Below you'll find Young's modulus and bulk modulus for 12 crystals of space group Fmmm. These are calculated values (PET-OMAD-S, run in UPET). The mean atomic mass column comes straight from the formula, not from the calculations.

```
crystal     Young's modulus (GPa)  bulk modulus (GPa)  mean atomic mass (u)
VW2Si6                     377.99                 202                    65
Cs3KPd2Cl8                  17.66                  12                    67
NbW2Si6                    354.58                 196                    70
TaW2Si6                    363.88                 201                    80
In3Ru2Pb                   131.81                 103                   126
ReMo2                      247.11                 291                   126
HfTaSi                     238.76                 161                   129
Pt2TeS                      53.96                  97                   137
NaAuPb                      28.65                  43                   142
ZrTa2                       63.10                 135                   151
VW4                        284.47                 270                   157
AlW6                       271.08                 262                   161
```

- The highest Young's modulus here belongs to VW2Si6, at 377.99 GPa. The lowest Young's modulus belongs to Cs3KPd2Cl8, at 17.66 GPa.
- There is a general tendency for the bulk modulus to be higher where the Young's modulus is higher, with some exceptions.
- TaW2Si6 and ReMo2 go against it. The Young's modulus of TaW2Si6 is higher than that of ReMo2 (363.88 GPa and 247.11 GPa), but the bulk modulus of TaW2Si6 is lower: 201 GPa compared with 291 GPa.